Crystals of four elements: mean nearest-neighbour distance and density

Here we give calculated mean nearest-neighbour distance and density for 8 crystals of four elements. All values come from PBE runs in SIESTA 5.4.2.

```
crystal,structure,mean nearest-neighbour distance (Å),density (g/cm³)
TaWMo2N2,P4mm,2.17,13.10
YScAlN3,Imm2,2.18,4.75
Sr2ZrHfO6,P2_1/c,2.19,6.37
NaLiSn4O6,P-3m1,2.28,5.27
Zr7HfC6N2,C2/m,2.32,7.43
Ni3RuSiGe3,Pm,2.38,7.83
Al6Sb3AsP2,Pmm2,2.51,3.53
La2Y2Bi3Sb,Pmm2,3.18,7.39
```

Comparing mean nearest-neighbour distance with density across the table reveals no clear pattern. With almost equal mean nearest-neighbour distances, 2.17 Å for TaWMo2N2 and 2.19 Å for Sr2ZrHfO6, the two still differ clearly in density: 13.10 g/cm³ against 6.37 g/cm³. With PBE, volumes usually come out slightly too large, and densities correspondingly slightly too low. Some of these crystals exist only on paper, and calculations like these cannot tell which ones can be made.